Calculated density of states near the Fermi level, Fermi velocity and lattice parameter a of crystals with the antifluorite structure

Using GPAW at the SCAN level, we have calculated the density of states near the Fermi level, Fermi velocity and lattice parameter a of 10 crystals with the antifluorite structure. The results are collected in the table below.

\begin{tabular}{lrrr}
\hline
crystal & DOS within 0.2 eV of the Fermi level (states/eV per atom) & mean Fermi velocity (×10⁵ m/s) & a (Å) \\
\hline
Al2Co & 0.59 & 6.0 & 5.59 \\
Al2Ru & 0.38 & 8.1 & 5.79 \\
Al2Ir & 0.40 & 8.9 & 5.82 \\
Al2Pt & 0.37 & 10.5 & 5.87 \\
Al2Au & 0.29 & 11.4 & 5.98 \\
Ga2Au & 0.28 & 11.5 & 6.01 \\
Mg2Pt & 0.28 & 9.9 & 6.19 \\
Cd2Pt & 0.29 & 10.9 & 6.33 \\
In2Pt & 0.35 & 11.9 & 6.34 \\
In2Au & 0.29 & 12.6 & 6.48 \\
\hline
\end{tabular}

A higher Fermi velocity is, for the most part, accompanied by a larger lattice parameter a. One exception is Al2Au relative to Mg2Pt. The Fermi velocity is 11.4 ×10⁵ m/s for Al2Au and 9.9 ×10⁵ m/s for Mg2Pt, but the lattice parameter a of Al2Au, 5.98 Å, is smaller than the 6.19 Å of Mg2Pt. Another deviation concerns Ga2Au and Cd2Pt. Although the Fermi velocity of Ga2Au is higher (11.5 ×10⁵ m/s versus 10.9 ×10⁵ m/s), its lattice parameter a is smaller (6.01 Å versus 6.33 Å). The mean lattice parameter a is 5.81 Å for the 5 crystals that contain aluminium and 6.27 Å for all others. A monotonic increase in the lattice parameter a is found for Al2Au 5.98 Å, Ga2Au 6.01 Å, In2Au 6.48 Å, whose members differ by one element from the same group. Of the crystals considered, In2Au has the largest lattice parameter a, at 6.48 Å, whereas Al2Co has the smallest, at 5.59 Å.